## Calculated effective electron mass and band gap of crystals of three elements

This table gives calculated effective electron mass and band gap for 9 crystals of three elements. The calculations used r2SCAN+D3(BJ) and were run in GPAW 26.7.0. Unlike the other columns, the mean atomic mass is derived from the formula rather than from the calculations.

```json
[
  {"crystal": "AlB3N4 (P-6m2)", "mean atomic mass (u)": 14, "electron mass (mₑ)": 0.7, "band gap (eV)": 3.0},
  {"crystal": "GaSeBr7 (Pc)", "mean atomic mass (u)": 79, "electron mass (mₑ)": 1.7, "band gap (eV)": 2.4},
  {"crystal": "NaBiS2 (R-3m)", "mean atomic mass (u)": 74, "electron mass (mₑ)": 0.3, "band gap (eV)": 1.8},
  {"crystal": "SnSeS (Pc)", "mean atomic mass (u)": 77, "electron mass (mₑ)": 0.3, "band gap (eV)": 1.8},
  {"crystal": "HfSnS4 (P-3m1)", "mean atomic mass (u)": 71, "electron mass (mₑ)": 0.5, "band gap (eV)": 1.4},
  {"crystal": "NbI2Cl2 (Immm)", "mean atomic mass (u)": 84, "electron mass (mₑ)": 1.7, "band gap (eV)": 1.2},
  {"crystal": "WMoSe4 (P-6m2)", "mean atomic mass (u)": 99, "electron mass (mₑ)": 0.6, "band gap (eV)": 1.0},
  {"crystal": "Mo4Se7S (Cm)", "mean atomic mass (u)": 81, "electron mass (mₑ)": 0.7, "band gap (eV)": 1.0},
  {"crystal": "BiSbTe3 (P2/m)", "mean atomic mass (u)": 143, "electron mass (mₑ)": 0.1, "band gap (eV)": 0.5}
]
```

The largest band gap belongs to AlB3N4 (3.0 eV), the smallest to BiSbTe3 (0.5 eV). There is a general tendency for the band gap to be smaller when the mean atomic mass is higher. Compared with HfSnS4, GaSeBr7 has a higher mean atomic mass (79 u versus 71 u) but a larger band gap (2.4 eV versus 1.4 eV), contrary to the general pattern.